**Table: maximum atomic spin moments of crystals that contain titanium**

Listed below are the maximum atomic spin moments of 7 crystals that contain titanium, as calculated with PBE in Quantum ESPRESSO 7.5. For the geometry, we used structures that had already been relaxed with LDA. The mean atomic mass is taken from the formula of each crystal rather than from the calculations.

```
crystal            max. spin moment of an atom (μB)  mean atomic mass (u)
ScTiO3 (R3c)                                    0.5                  28.2
Sr2TiMnO6 (Fm-3m)                               2.3                  37.4
TiV2WO8 (Cmmm)                                  1.0                  38.5
SrMg4Ti (P-6m2)                                 0.7                  38.8
HfTiMn2O6 (R3)                                  3.7                  43.2
TiAlNi (Amm2)                                   0.5                  44.5
TiInNi (Amm2)                                   0.6                  73.8
```

The maximum atomic spin moment does not follow the mean atomic mass in any clear way in this set. The 4 crystals that contain oxygen have a mean maximum atomic spin moment of 1.9 μB, while the others average 0.6 μB.